# Computed degree of spin polarisation near the Fermi level, Fermi velocity and mean nearest-neighbour distance in crystals that contain nickel

The table below lists the degree of spin polarisation near the Fermi level, Fermi velocity and mean nearest-neighbour distance of 15 crystals that contain nickel, all calculated with PBE in Quantum ESPRESSO.

```
crystal  structure  degree of spin polarisation (%)  mean Fermi velocity (×10⁵ m/s)  mean nearest-neighbour distance (Å)
Mn2NiAg     P4/mmm                            54.85                             3.6                                2.614
MnCo2Ni       P4mm                             6.02                             2.1                                2.468
CoNiRu2      P-6m2                            12.58                             3.3                                2.547
Al2CoNi        R3m                            52.44                             2.2                                2.480
CoNi2Mo      F-43m                            20.09                             1.8                                2.496
CoNi2Cu      P-6m2                            70.53                             2.9                                2.475
Co2NiPt     I4/mmm                            72.34                             3.1                                2.567
FeCoNi2       Cmmm                            61.83                             3.2                                2.484
FeNiPtW       P4mm                            36.55                             3.3                                2.610
AlCoNi2        R3m                            53.65                             2.2                                2.468
Co2NiAg       P4mm                            68.03                             2.8                                2.491
Fe2CoNi     I4/mmm                            68.40                             2.9                                2.497
MnFe2Ni       P4mm                            17.84                             2.7                                2.434
LiNiO2        R-3m                            99.96                             1.6                                2.012
Fe2CoNi       P2/m                            67.34                             2.7                                2.439
```

The highest Fermi velocity in the table belongs to Mn2NiAg (3.6 ×10⁵ m/s), and the lowest to LiNiO2 (1.6 ×10⁵ m/s). On the whole, the Fermi velocity is higher where the mean nearest-neighbour distance is larger, although the trend is not strict. An example of an exception is provided by CoNi2Mo and MnFe2Ni. The mean nearest-neighbour distance is larger for CoNi2Mo (2.496 Å) than for MnFe2Ni (2.434 Å), but the Fermi velocity is lower for CoNi2Mo, at 1.8 ×10⁵ m/s against 2.7 ×10⁵ m/s. A similar mean nearest-neighbour distance does not guarantee a similar Fermi velocity. For FeCoNi2 and AlCoNi2, the mean nearest-neighbour distances are 2.484 Å and 2.468 Å, while the Fermi velocities are 3.2 ×10⁵ m/s and 2.2 ×10⁵ m/s.